Outward shift of the neighbours and maximum shift of a host atom computed for a set of point defects in crystals that contain selenium

The outward shift of the neighbours and maximum shift of a host atom of 8 point defects in crystals that contain selenium were computed at the PBEsol level with VASP 6.6.1. The table below collects the results.

\begin{tabular}{lrrrr}
\hline
crystal & crystal structure & defect & mean outward shift of neighbours (Å) & max. shift of a host atom (Å) \\
\hline
PtTeSe & P3m1 & Se-on-Te antisite, cell of 27 atoms & 0.0 & 0.0 \\
Zn3Hg2Se3S2 & R3m & Se vacancy (next to 1 Hg and 3 Zn), cell of 29 atoms & -0.1 & 1.6 \\
W2SeS3 & – & Se-on-S antisite (site 2 of 3), sheet, cell of 36 atoms & 0.0 & 0.0 \\
Sb4Te3Se2S & – & Se vacancy (3-fold site), sheet, cell of 19 atoms & 0.0 & 0.1 \\
Pb4TeSe2S & Pmm2 & Te-on-S antisite, cell of 32 atoms & 0.1 & 0.2 \\
Na3BiSe4 & I-43m & Bi vacancy, cell of 31 atoms & -0.8 & 2.4 \\
Mg2Zn2SeS3 & P3m1 & S vacancy (next to 1 Mg and 3 Zn), cell of 31 atoms & -0.2 & 0.9 \\
Pb4Se3S & P4/mmm & S vacancy, cell of 31 atoms & 0.0 & 0.1 \\
\hline
\end{tabular}

At 0.1 Å, the Te-on-S antisite in Pb4TeSe2S showed the largest outward shift of the neighbours of the table. The Bi vacancy in Na3BiSe4 showed the smallest outward shift of the neighbours, at -0.8 Å. A larger maximum shift of a host atom generally went together with a smaller outward shift of the neighbours. One exception was the Te-on-S antisite in Pb4TeSe2S: its maximum shift of a host atom was larger than that of the Se-on-Te antisite in PtTeSe (0.2 Å against 0.0 Å), yet its outward shift of the neighbours was larger (0.1 Å against 0.0 Å). Averaged over the 3 crystals that contain tellurium, the outward shift of the neighbours was 0.0 Å. For the remaining crystals the mean was -0.2 Å.